### Calculated substitution energy and density of states near the Fermi level for point defects in crystals that contain carbon

The table lists the substitution energy and density of states near the Fermi level of 10 point defects in crystals that contain carbon, as calculated with PBE in CP2K.

```
crystal   crystal structure                             defect  substitution energy (eV)  DOS within 0.4 eV of the Fermi level (states/eV per atom)
ZrWC                   P3m1          Y-doped, cell of 27 atoms                     1.524                                                      0.609
HfMoC                  P3m1          O-doped, cell of 27 atoms                    -2.214                                                      0.508
TaNb2CN2               P3m1          B-doped, cell of 24 atoms                     1.348                                                      0.445
WSi2C3                 P3m1          N-doped, cell of 48 atoms                    -1.192                                                      0.309
TiTa2C3               P-3m1          B-doped, cell of 24 atoms                     0.375                                                      0.307
HfTaNbC3               P3m1         Lu-doped, cell of 24 atoms                     0.901                                                      0.274
Y2C2IBr                   –  Se-doped, sheet, cell of 24 atoms                     0.967                                                      0.249
YTaC2                  R-3m          N-doped, cell of 28 atoms                    -2.230                                                      0.166
YB2C2                P4/mbm          O-doped, cell of 30 atoms                     1.173                                                      0.134
Si3Ge2C                  Cm          B-doped, cell of 36 atoms                     0.360                                                      0.084
```

Among the crystals listed, the substitution energy is highest for Y-doped ZrWC at 1.524 eV and lowest for N-doped YTaC2 at -2.230 eV. No systematic connection between the density of states near the Fermi level and the substitution energy can be made out from the values listed. A similar density of states near the Fermi level does not imply a similar substitution energy: N-doped WSi2C3 and B-doped TiTa2C3 have 0.309 states/eV per atom and 0.307 states/eV per atom but -1.192 eV and 0.375 eV.